## Values of density and mean nearest-neighbour distance in crystals that contain nitrogen

The table lists the density and mean nearest-neighbour distance of 13 crystals that contain nitrogen, calculated with PBEsol in the unnamed plane-wave code. The mean atomic mass is not a calculated result but follows directly from the chemical formula.

| crystal | density (g/cm³) | mean atomic mass (u) | mean nearest-neighbour distance (Å) |
|---|---|---|---|
| KCSN (Pbcm) | 2.0 | 24.3 | 1.73 |
| MgZrN2 (R-3m) | 5.3 | 35.9 | 2.23 |
| LaYSc8Ga2N12 (C2/m) | 5.2 | 37.3 | 2.21 |
| ScGa3N4 (P-43m) | 5.3 | 38.8 | 1.98 |
| CrWMoN3 (R32) | 11.0 | 62.3 | 2.11 |
| Fe4N (Pm-3m) | 7.9 | 47.5 | 2.00 |
| ZrTi3N4 (I4/mmm) | 6.0 | 36.4 | 2.13 |
| Ga3AlN4 (Amm2) | 5.2 | 36.5 | 1.90 |
| AlBN2 (R3m) | 3.3 | 16.5 | 1.64 |
| ZrVN (P4/nmm) | 6.9 | 52.1 | 2.09 |
| Al2Ga4Sb3N3 (Pm) | 5.5 | 61.7 | 2.18 |
| Ca2N (R-3m) | 2.2 | 31.4 | 2.40 |
| Ga3SbAsN (P3m1) | 5.7 | 70.0 | 2.25 |

The density is highest for CrWMoN3, with 11.0 g/cm³, and lowest for KCSN, with 2.0 g/cm³. In most pairs of crystals, the one whose density is higher also has the higher mean atomic mass. One departure from the trend concerns Fe4N and Ga3SbAsN. The density is 7.9 g/cm³ for Fe4N and 5.7 g/cm³ for Ga3SbAsN, while the mean atomic mass is 47.5 u and 70.0 u respectively, so the mean atomic mass of Fe4N is lower. Heavier atoms would by themselves raise the density of Ga3SbAsN relative to Fe4N. They occupy more room, however (20.462 Å³ against 10.043 Å³ per atom), and this makes Ga3SbAsN the less dense crystal. Likewise, ZrTi3N4 and ScGa3N4 do not follow the pattern. With 6.0 g/cm³, ZrTi3N4 has the higher density of the two, compared with 5.3 g/cm³ for ScGa3N4, yet the mean atomic mass of ZrTi3N4 (36.4 u) is lower than that of ScGa3N4 (38.8 u). Although its atoms are heavier, ScGa3N4 is the less dense of the two because they take up more room, with a volume per atom of 12.067 Å³ against 10.006 Å³ for ZrTi3N4.